The table lists the mean nearest-neighbour distance and formation energy of 9 crystals that contain bismuth, calculated with MACE-MPA-0+D3(BJ) in MACE 0.3.16. Unlike the other columns, the mean atomic mass is fixed by the formula and was not calculated.

| crystal | structure | mean atomic mass (u) | mean nearest-neighbour distance (Å) | formation energy (eV/atom) |
|---|---|---|---|---|
| KBiO3 | R-3c | 59.2 | 2.26 | -1.350 |
| Bi4I3Br | Cm | 162.1 | 3.06 | -0.574 |
| BiSbS3 | R3m | 85.4 | 2.73 | -0.412 |
| AlBiO3 | R-3c | 56.8 | 2.02 | -2.320 |
| Bi2BrClO2 | Imma | 94.2 | 2.59 | -1.499 |
| YBiSbBrO4 | I4/mmm | 70.4 | 2.33 | -2.276 |
| BaNaZrBiO6 | P4/nmm | 55.7 | 2.25 | -2.389 |
| Ta2AgBiO7 | P4/mmm | 71.9 | 2.11 | -2.118 |
| GaBiO3 | cubic perovskite | 65.3 | 2.10 | -1.607 |

The mean nearest-neighbour distance ranges from 2.02 Å for AlBiO3 to 3.06 Å for Bi4I3Br. Where the mean nearest-neighbour distance is larger, the mean atomic mass is usually higher too, although the relation is not strict.

KBiO3 and Ta2AgBiO7 run against this trend. The mean nearest-neighbour distance of KBiO3 is larger (2.26 Å versus 2.11 Å), while its mean atomic mass is lower (59.2 u versus 71.9 u). Comparing BaNaZrBiO6 with GaBiO3 gives a further exception. Although the mean nearest-neighbour distance is larger for BaNaZrBiO6 (2.25 Å) than for GaBiO3 (2.10 Å), the mean atomic mass of BaNaZrBiO6 (55.7 u) is lower than that of GaBiO3 (65.3 u).